## Table of formation energy and mean nearest-neighbour distance for a set of crystals of space group P4/mmm that contain sulfur

This report covers 15 crystals of space group P4/mmm that contain sulfur. Their formation energy and mean nearest-neighbour distance were obtained from MACE-MPA-0 calculations carried out in MACE and are given in the following table. The column for mean atomic mass requires no calculation, since it is determined by the formula.

```
crystal,mean atomic mass (u),formation energy (eV/atom),mean nearest-neighbour distance (Å)
CdPb3Te2S2,131.7,-0.3829,3.0869
Pt2SeS,125.3,0.0506,2.6110
Gd4BiSbS4,108.8,-1.3166,2.8973
Sn2TeS,99.3,-0.2890,3.0758
Cd2TeS,96.1,-0.3256,2.9095
Y4BiSbS4,81.5,-1.3065,2.8751
BaTi2PbS6,63.3,-1.2006,2.5872
Ge2SnS3,60.0,-0.2480,2.7188
La2TiAlS6,54.5,-1.5053,2.5263
Sc8Te3SO8,45.1,-2.8893,2.3125
NaLaTi2S6,45.0,-1.3677,2.5522
TiCdSO2,44.9,-1.8036,2.1916
CaRuSO2,41.0,-1.3288,2.2328
Mg3ZnS4,33.3,-1.1948,2.5872
Mg5ZnS6,31.6,-1.2737,2.5898
```

On the whole, mean nearest-neighbour distance and mean atomic mass move in the same direction across the table, although individual crystals depart from this. The comparison of Mg5ZnS6 with Sc8Te3SO8 runs against this tendency. Although the mean nearest-neighbour distance of Mg5ZnS6 is larger, at 2.5898 Å compared with 2.3125 Å, its mean atomic mass of 31.6 u is lower than the 45.1 u of Sc8Te3SO8.